### A table of calculated Fermi velocity and density of states near the Fermi level for crystals of space group C2/m

For 13 crystals of space group C2/m, the Fermi velocity and density of states near the Fermi level were computed at the r2SCAN level with VASP. The values are given in the table. Prior to these calculations, the structures were relaxed with PBE. The column for mean atomic mass followed from the composition alone and did not depend on the calculations.

```
crystal  mean Fermi velocity (×10⁵ m/s)  mean atomic mass (u)  DOS within 0.2 eV of the Fermi level (states/eV per atom)
PtIr                                4.0                 193.7                                                       1.23
Ta2H                                5.6                 121.0                                                       0.50
InAg                               12.4                 111.3                                                       0.31
Co2IrRu                             3.8                 102.8                                                       1.11
InAuS2                              4.8                  94.0                                                       0.26
GaAuS2                              5.4                  82.7                                                       0.25
NiPd                                2.9                  82.6                                                       1.10
Co3Ru                               3.7                  69.5                                                       0.72
AlAg                                9.6                  67.4                                                       0.35
FeCo3                               3.9                  58.2                                                       0.69
FeNi3                               3.0                  58.0                                                       1.00
MnFe3                               3.6                  55.6                                                       0.78
V2H                                 3.5                  34.3                                                       0.70
```

The Fermi velocity ranged from 2.9 ×10⁵ m/s for NiPd to 12.4 ×10⁵ m/s for InAg. In general, a higher Fermi velocity went together with a lower density of states near the Fermi level, although not in every case. The tendency did not hold for PtIr compared with V2H: with a higher Fermi velocity (4.0 ×10⁵ m/s against 3.5 ×10⁵ m/s), PtIr had a higher density of states near the Fermi level, 1.23 states/eV per atom against 0.70 states/eV per atom.